**Point defects in crystals that contain cadmium: maximum atomic spin moment and maximum gap near the Fermi level**

Below are PBE0 results for 13 point defects in crystals that contain cadmium. The calculations were run in VASP 6.6.1 and give the maximum atomic spin moment and maximum gap near the Fermi level of each crystal. The geometries used here come from an earlier relaxation with PBEsol.

| crystal | crystal structure | defect | max. spin moment of an atom (μB) | max. gap near the Fermi level (eV) |
|---|---|---|---|---|
| HgCdTe2 | P3m1 | Cd-on-Te antisite (next to 1 Cd and 3 Hg), cell of 36 atoms | 0.000 | 1.0 |
| ZnCd2Te3 | I-4m2 | Cu-doped, cell of 30 atoms | 0.088 | 1.4 |
| Na3Li3CdBr8 | C2/m | Li vacancy (site 2 of 2), cell of 29 atoms | 0.113 | 4.5 |
| Zn3Cd3Se2S4 | P3m1 | Bi-doped, cell of 36 atoms | 0.197 | 2.1 |
| CdTe | zinc blende | Bi-doped, cell of 32 atoms | 0.207 | 0.9 |
| Al2CdS4 | spinel | Al vacancy, cell of 27 atoms | 0.227 | 2.3 |
| MgZnCd2Te3Se | P1 | Cd vacancy (site 1 of 2), cell of 31 atoms | 0.276 | 1.6 |
| Mg3CdTe3Se | Pmm2 | Mg vacancy (next to 4 Te), cell of 31 atoms | 0.321 | 1.8 |
| Mg2ZnCdS4 | Pm | Sb-doped, cell of 32 atoms | 0.331 | 1.3 |
| MgZn2CdO4 | P3m1 | Mg vacancy, cell of 31 atoms | 0.405 | 1.2 |
| Mg5CdO6 | C2/m | Mg vacancy (site 1 of 3), cell of 23 atoms | 0.448 | 3.2 |
| ZnIn4CdO8 | F-43m | N-doped, cell of 28 atoms | 0.527 | 1.2 |
| Cd2AsBr | P3m1 | Sb-doped, cell of 36 atoms | 0.621 | 0.8 |

No clear trend links the maximum atomic spin moment to the maximum gap near the Fermi level here.